This table collects the calculated defect formation energy and density of states near the Fermi level of 17 point defects in crystals that contain titanium. VASP 6.6.1 serves for all calculations, which use PBEsol.

```
crystal	crystal structure	defect	defect formation energy (eV)	DOS within 0.4 eV of the Fermi level (states/eV per atom)
Zr2Ti3N5	C2/m	Zr-on-Ti antisite (site 1 of 2), cell of 30 atoms	0.1	0.389
TiNbAl6	Cmmm	Nb vacancy, cell of 31 atoms	2.7	0.350
Hf2Ti2C3N	R3m	C-on-N antisite, cell of 32 atoms	2.1	0.183
TiTaSi4	F222	Ti vacancy, cell of 35 atoms	4.0	0.303
HfTi3N4	Cmmm	Hf-on-Ti antisite (site 1 of 2), cell of 32 atoms	0.0	0.386
ScTi2Pt9	P4/mmm	B interstitial, cell of 25 atoms	1.1	0.736
TiAs	P6_3/mmc	Ti vacancy, cell of 31 atoms	0.6	0.543
Ti5C2N3	R-3m	Ti vacancy (site 2 of 3), cell of 39 atoms	4.5	0.269
TiTaAl6	P-6m2	Ti-on-Al antisite (site 1 of 2), cell of 24 atoms	-0.3	0.589
ZrTiN2	Pmmn	Ti vacancy, cell of 31 atoms	3.8	0.373
TiTaC	Imma	Ta vacancy, cell of 23 atoms	4.3	0.577
Ti5Si3	P6_3/mcm	Si vacancy, cell of 31 atoms	4.2	0.823
HfTiSi4	F222	Hf vacancy, cell of 35 atoms	3.9	0.404
TiMo3N4	P6_3/mmc	Mo-on-Ti antisite, cell of 32 atoms	2.2	0.453
Zr2TiPtSi4	Pm	Zr vacancy (15-fold site), cell of 31 atoms	3.0	0.532
HfTiN2	P-6m2	N interstitial, cell of 37 atoms	3.3	0.273
ZrTi3Si8	Cm	Si vacancy (site 1 of 6), cell of 23 atoms	1.4	0.338
```

In this set, the defect formation energy does not follow the density of states near the Fermi level in any evident way. For the 7 entries that contain nitrogen, the average density of states near the Fermi level comes to 0.332 states/eV per atom, while the remaining entries average 0.519 states/eV per atom. The density of states near the Fermi level ranges from 0.183 states/eV per atom for the C-on-N antisite in Hf2Ti2C3N to 0.823 states/eV per atom for the Si vacancy in Ti5Si3. Defect energies refer to neutral defects, with atoms exchanged with the pure elements.